The table lists effective hole mass and effective electron mass for 10 crystals of three elements, calculated with WC in FLEUR MaX-R8.1. Prior to these runs, each structure was relaxed with PBEsol. The mean atomic mass is not a calculated result but follows from the formula.

| crystal | structure | hole mass (mₑ) | mean atomic mass (u) | electron mass (mₑ) |
|---|---|---|---|---|
| AlIn2N3 | P-3m1 | 0.637 | 49.77 | 0.136 |
| ScInN2 | Cm | 0.553 | 46.95 | 0.188 |
| ZnSiN2 | P3m1 | 0.612 | 30.37 | 0.232 |
| NaLi2P | Heusler | 0.363 | 16.96 | 0.312 |
| B4PN3 | P-43m | 0.419 | 14.53 | 0.349 |
| HfZnO3 | R32 | 1.759 | 58.37 | 0.362 |
| RbSnF3 | cubic perovskite | 0.212 | 52.23 | 0.367 |
| Cs4ZnCl6 | Im-3m | 2.750 | 73.61 | 0.515 |
| HfNiGe | half-Heusler | 0.535 | 103.27 | 0.614 |
| ZrNiGe | half-Heusler | 0.595 | 74.18 | 0.660 |

With 0.660 mₑ, ZrNiGe tops the table in effective electron mass. At the bottom is AlIn2N3, with 0.136 mₑ. Crystals whose mean atomic mass is higher tend to have a larger effective electron mass as well. This does not hold for AlIn2N3 and B4PN3. Although AlIn2N3 has the higher mean atomic mass (49.77 u against 14.53 u), its effective electron mass of 0.136 mₑ is smaller than the 0.349 mₑ of B4PN3. ScInN2 is another exception: its mean atomic mass is higher than that of NaLi2P (46.95 u against 16.96 u), yet its effective electron mass is smaller (0.188 mₑ against 0.312 mₑ). For the 4 entries that contain nitrogen, the mean effective electron mass comes to 0.226 mₑ, compared with 0.472 mₑ for the rest.